The table below lists the volume per atom, density and formation energy of 7 crystals of space group P3m1, as calculated with r2SCAN in VASP. The mean atomic mass in the table is not a result of the calculations. It follows directly from the chemical formula.

| crystal | volume per atom (Å³) | density (g/cm³) | formation energy (eV/atom) | mean atomic mass (u) |
|---|---|---|---|---|
| BaSr2Ti2SnO9 | 12.722 | 5.839 | -3.147 | 45 |
| Ge7C | 20.112 | 5.371 | 0.354 | 65 |
| GePbCO | 16.523 | 7.734 | 0.390 | 77 |
| Mg2Hg2SeS3 | 25.231 | 5.141 | -0.871 | 78 |
| Si7Sn9 | 28.066 | 4.678 | 0.200 | 79 |
| NbW2C3 | 13.085 | 10.503 | 0.286 | 83 |
| Hf3Ta3Al2C4 | 14.188 | 11.512 | -0.804 | 98 |

On the whole, crystals with a larger volume per atom have a lower density. One exception is Hf3Ta3Al2C4. Its volume per atom of 14.188 Å³ exceeds the 12.722 Å³ of BaSr2Ti2SnO9, while its density, at 11.512 g/cm³, is higher than that of BaSr2Ti2SnO9, at 5.839 g/cm³. The higher density of Hf3Ta3Al2C4 compared with BaSr2Ti2SnO9, despite its larger volume per atom, is explained entirely by the masses of the atoms. For Hf3Ta3Al2C4 the mean atomic mass is 98 u, and for BaSr2Ti2SnO9 it is 45 u. The 4 crystals that contain carbon have a mean volume per atom of 15.977 Å³, the others one of 22.006 Å³. Of the crystals in the table, Si7Sn9 has the largest volume per atom, at 28.066 Å³, and BaSr2Ti2SnO9 the smallest, at 12.722 Å³.